## Band gap and formation energy of crystals of space group Cc that contain phosphorus

For 8 crystals of space group Cc that contain phosphorus, band gap and formation energy were calculated with PBEsol in GPAW and are tabulated below. The mean atomic mass is not a calculated result but follows from the formula.

```
crystal  band gap (eV)  mean atomic mass (u)  formation energy (eV/atom)
TaNbP2             0.0                 83.95                       −1.07
TaNb2P3            0.0                 76.61                       −1.09
TaNb3P4            0.0                 72.95                       −1.09
ZnSnAsP            0.3                 72.50                       −0.17
AlIn2P3            1.4                 58.26                       −0.34
ScAlAsP            1.2                 44.46                       −0.63
Al3AsP2            1.4                 36.30                       −0.53
TiSiP2O            0.0                 30.78                       −0.93
```

Where the formation energy is higher, the band gap is usually larger too. ZnSnAsP and Al3AsP2 run against this trend. The formation energy of ZnSnAsP is higher (−0.17 eV/atom against −0.53 eV/atom), but its band gap is smaller (0.3 eV against 1.4 eV).

With PBEsol, calculated band gaps usually come out smaller than measured.